Comparing maximum atomic spin moment, volume per atom and formation energy among crystals that contain iron

The following table gives calculated values for the maximum atomic spin moment, volume per atom and formation energy of 12 crystals that contain iron. The calculations were carried out in VASP with PBE+U. Only the mean atomic mass is not a calculated quantity here, as it follows from the formula.

| crystal | structure | mean atomic mass (u) | max. spin moment of an atom (μB) | volume per atom (Å³) | formation energy (eV/atom) |
|---|---|---|---|---|---|
| Eu3Zn5Fe | R-3 | 93 | 6.8 | 22.67 | -0.064 |
| MnFe3Sb8O16 | C222 | 52 | 4.6 | 16.84 | -1.748 |
| BaVFeO4 | Cm | 44 | 4.1 | 16.44 | -2.397 |
| K2Nb4Fe2O13 | C2/m | 37 | 3.7 | 14.75 | -2.689 |
| Ba2YFe4O8 | Cmmm | 48 | 4.0 | 14.48 | -2.330 |
| GdFe4P12 | Im-3 | 44 | 6.9 | 13.92 | -0.614 |
| ZnFeAgF6 | P321 | 38 | 4.4 | 13.60 | -2.288 |
| Fe2MoO4 | Imma | 39 | 4.2 | 11.92 | -1.714 |
| Nb2FeCo2O8 | C2/c | 38 | 3.8 | 11.73 | -2.295 |
| V2FeO3F3 | P2_1 | 29 | 3.7 | 11.66 | -2.590 |
| VFe5O8 | C2/m | 33 | 4.3 | 11.46 | -1.779 |
| CaVFeO4 | Pnma | 30 | 4.3 | 11.02 | -2.511 |

In most cases, a crystal whose mean atomic mass is higher also has a volume per atom that is larger. The tendency does not hold for every pair. Compare Fe2MoO4 and K2Nb4Fe2O13: Fe2MoO4 has the higher mean atomic mass (39 u against 37 u), while its volume per atom is smaller (11.92 Å³ against 14.75 Å³). Averaged over the 9 crystals that contain oxygen, the volume per atom comes to 13.37 Å³, compared with 16.73 Å³ for the others. Of the crystals in the table, Eu3Zn5Fe has the largest volume per atom, 22.67 Å³, and CaVFeO4 has the smallest, 11.02 Å³.